Using VASP 6.6.1 with PBEsol, I obtained gap between filled and empty levels and defect formation energy for 14 oxygen interstitials. These are listed in the table.

```
crystal,crystal structure,defect,gap between filled and empty levels (eV),defect formation energy (eV)
GaAlP2,R3m,"O interstitial, +4.5% biaxial strain in the (0001) plane, cell of 29 atoms",0.83,-2.46
CaFeP2O7,P-1,"O interstitial, cell of 45 atoms",0.45,-0.25
Ta2NbSbO10,Cm,"O interstitial, cell of 29 atoms",2.27,0.45
NaV3O8,P2_1/m,"O interstitial, cell of 49 atoms",1.32,0.70
Sc4InN5,C2/m,"O interstitial, cell of 31 atoms",1.02,0.82
Ta3SbO10,Pm,"O interstitial, cell of 29 atoms",1.75,0.96
AlN,wurtzite,"O interstitial, cell of 37 atoms",3.80,1.23
SiO2,C2,"O interstitial, cell of 25 atoms",4.59,1.48
Li2Si2O5,Ccc2,"O interstitial, cell of 37 atoms",3.67,1.48
Li2IrReO6,R3,"O interstitial, cell of 41 atoms",0.11,1.61
MgZnO2,Amm2,"O interstitial, −0.5% biaxial strain in the (10-10) plane, cell of 33 atoms",1.41,1.71
TiSi3O8,C2/m,"O interstitial, cell of 37 atoms",2.05,3.09
CaF2,fluorite,"O interstitial, cell of 49 atoms",0.78,3.55
ZrO2,P2_1/c,"O interstitial, cell of 25 atoms",3.50,6.61
```

The largest gap between filled and empty levels in the table belongs to the O interstitial in SiO2 (4.59 eV), the smallest to the O interstitial in Li2IrReO6 (0.11 eV). In this table, knowing the gap between filled and empty levels of a crystal tells me little about its defect formation energy. Averaged over the 3 crystals that contain silicon, the gap between filled and empty levels is 3.44 eV, against 1.57 eV for the remaining ones.

The defects are neutral, and their energies are for atoms exchanged with the pure elements.